We calculate the volumes per atom of 15 crystals that contain germanium with PBEsol, running VASP, and collect the results in this table. We derive the mean atomic mass from the chemical formula, not from the calculations.

```
crystal    structure  mean atomic mass (u)  volume per atom (Å³)
Ca2GeSb2       P-3m1                  79.3                  30.0
LaAlGe        I4_1md                  79.5                  22.8
Si3Ge5          Cmm2                  55.9                  21.6
BaAlGeH         P3m1                  59.5                  20.8
Si3Ge           P3m1                  39.2                  20.6
SiGeS4          Cmmm                  38.2                  18.3
BaGe2O3         P3m1                  55.1                  17.3
InGe3C         Pm-3m                  68.9                  17.1
Be3GeS4        P-43m                  28.5                  16.1
NiGe3     Cu3Au type                  69.1                  15.7
RhGe           P2_13                  87.8                  14.2
NiGe          P4/mmm                  65.7                  12.6
NiGe       CsCl type                  65.7                  12.6
Ga2GeO4       P4/mmm                  39.4                  11.5
Fe3Ge          Fm-3m                  60.0                  11.2
```

The volume per atom ranges from 11.2 Å³ for Fe3Ge to 30.0 Å³ for Ca2GeSb2. The volume per atom varies without any clear dependence on the mean atomic mass. Averaged over the 3 crystals that contain nickel, the volume per atom comes to 13.6 Å³. The other crystals give a mean of 18.5 Å³. With mean atomic masses of 59.5 u and 60.0 u, BaAlGeH and Fe3Ge are almost alike in this respect. Their volumes per atom, 20.8 Å³ and 11.2 Å³, are not.